### Calculated layer spacing and energy above the bulk of sheets that contain scandium

This table gives the layer spacing and energy above the bulk of 10 sheets that contain scandium. The figures were calculated, using PET-MAD-S 1.6+D3(BJ) within UPET.

```
crystal            form  layer spacing (Å)  energy above the bulk (J/m²)
ScCl3          3 layers             5.8795                          0.20
LaScTe3        2 layers            10.3757                          0.27
ScAgP2S6       2 layers             6.4480                          0.33
ScBiSb2Te3Se3  2 layers            10.0514                          0.34
ScBi2SbTe6     2 layers            10.3869                          0.35
ScSb3Te4Se2    2 layers            10.1197                          0.36
ScAuSeS        3 layers             6.2959                          0.43
ScInSe3        3 layers             9.7017                          0.43
ScSbTe2Se      3 layers            10.0510                          0.47
ScHO2          3 layers             6.3820                          0.94
```

Across the table, the energy above the bulk does not follow the layer spacing in any clear way.